# Density of states near the Fermi level and maximum atomic spin moment of vanadium-doped crystals

The table lists density of states near the Fermi level and maximum atomic spin moment for 16 vanadium-doped crystals. All values were calculated with r2SCAN in VASP 6.6.1.

| crystal | crystal structure | defect | DOS within 0.4 eV of the Fermi level (states/eV per atom) | max. spin moment of an atom (μB) |
|---|---|---|---|---|
| NbSi3C4 | P3m1 | V-doped, cell of 32 atoms | 0.19 | 0.7 |
| ScN | rock salt | V-doped, cell of 32 atoms | 0.14 | 1.5 |
| Si6Ge5C | P3m1 | V-doped, cell of 36 atoms | 0.14 | 1.8 |
| Zr4Ti4N5 | P-4m2 | V-doped, cell of 26 atoms | 0.51 | 1.9 |
| ZrHf3Ti2N6 | C2/m | V-doped, cell of 24 atoms | 0.34 | 2.0 |
| ZrCo2Si2 | I4/mmm | V-doped, cell of 25 atoms | 0.51 | 2.0 |
| Li2NbOsO6 | R-3 | V-doped, cell of 40 atoms | 0.14 | 2.0 |
| TaSe2 | – | V-doped, sheet, cell of 36 atoms | 0.44 | 2.0 |
| Ti3NbO8 | Cmmm | V-doped, cell of 24 atoms | 0.33 | 2.1 |
| Cu | fcc | V-doped, cell of 27 atoms | 0.36 | 2.2 |
| CrC | rock salt | V-doped, cell of 32 atoms | 0.47 | 2.2 |
| NbAu2 | P6/mmm | V-doped, cell of 27 atoms | 0.40 | 2.2 |
| Au | fcc | V-doped, cell of 27 atoms | 0.39 | 2.7 |
| MnB2 | P6/mmm | V-doped, cell of 24 atoms | 0.23 | 3.1 |
| Cr3Se4 | P-1 | V-doped, cell of 28 atoms | 0.28 | 3.5 |
| MgCr5Se8 | F-43m | V-doped, cell of 28 atoms | 0.25 | 3.9 |

The largest maximum atomic spin moment is found for V-doped MgCr5Se8, with 3.9 μB. The smallest is found for V-doped NbSi3C4, with 0.7 μB. For these crystals, the maximum atomic spin moment and the density of states near the Fermi level appear unrelated. Of the crystals listed, 3 contain chromium. Their mean maximum atomic spin moment is 3.2 μB, against 2.0 μB for the others.